### Films with (010) faces that contain sulfur: surface energy, ionisation energy and band gap

Calculations with PBE in Quantum ESPRESSO gave the surface energy, ionisation energy and band gap of 16 films with (010) faces that contain sulfur, which are listed in the table.

| crystal | crystal structure | film | surface energy (J/m²) | ionisation energy (eV) | band gap (eV) |
|---|---|---|---|---|---|
| Cd3TeSeS(010) | Imm2 | 11.1 Å | 0.2 | 5.391 | 1.037 |
| Ag2GeS3(010) | Cmc2_1 | 3.5 Å | 0.2 | 5.432 | 1.453 |
| GeSnTeS(010) | Cm | 4.2 Å | 0.2 | 4.861 | 1.085 |
| Cd4Se3S(010) | Cm | 10.8 Å | 0.2 | 5.813 | 1.402 |
| Ge3TeSeS(010) | Cm | 10.0 Å | 0.2 | 4.974 | 0.726 |
| ZnCd2Se2S(010) | Cm | 4.2 Å | 0.2 | 5.843 | 2.074 |
| Sb4Te3S3(010) | C2/m | 8.2 Å | 0.1 | 5.150 | 1.270 |
| Zn4SeS3(010) | Cm | 5.9 Å | 0.4 | 5.942 | 2.282 |
| BiSb3Te4S2(010) | Cm | 4.2 Å | 0.1 | 5.084 | 1.464 |
| Pb5TeS4(010) | C2/m | 6.5 Å | 0.5 | 4.455 | 0.215 |
| CuSbS2(010) | Pnma | 9.6 Å | 0.2 | 5.019 | 0.710 |
| ZnHg2Se2S(010) | Cm | 4.2 Å | 0.1 | 5.596 | 1.454 |
| Zn4CdTeS4(010) | R3m | 6.0 Å | 0.3 | 5.650 | 1.859 |
| GaInS3(010) | Cm | 3.8 Å | 0.3 | 6.195 | 2.255 |
| ZnCdHgS3(010) | Cm | 6.1 Å | 0.3 | 5.842 | 1.525 |
| Ge2TeS(010) | Cm | 4.0 Å | 0.2 | 5.001 | 1.057 |

GaInS3(010) came out with the highest ionisation energy (6.195 eV), while Pb5TeS4(010) had the lowest (4.455 eV). In most pairs of crystals, the one with the larger band gap also had the higher ionisation energy. Not every pair followed it. GeSnTeS(010) had a larger band gap than CuSbS2(010) (1.085 eV against 0.710 eV), but an ionisation energy of 4.861 eV, which was lower than the 5.019 eV of CuSbS2(010). Of the crystals in the table, 8 contain tellurium. Their mean ionisation energy was 5.071 eV, against 5.710 eV for the others.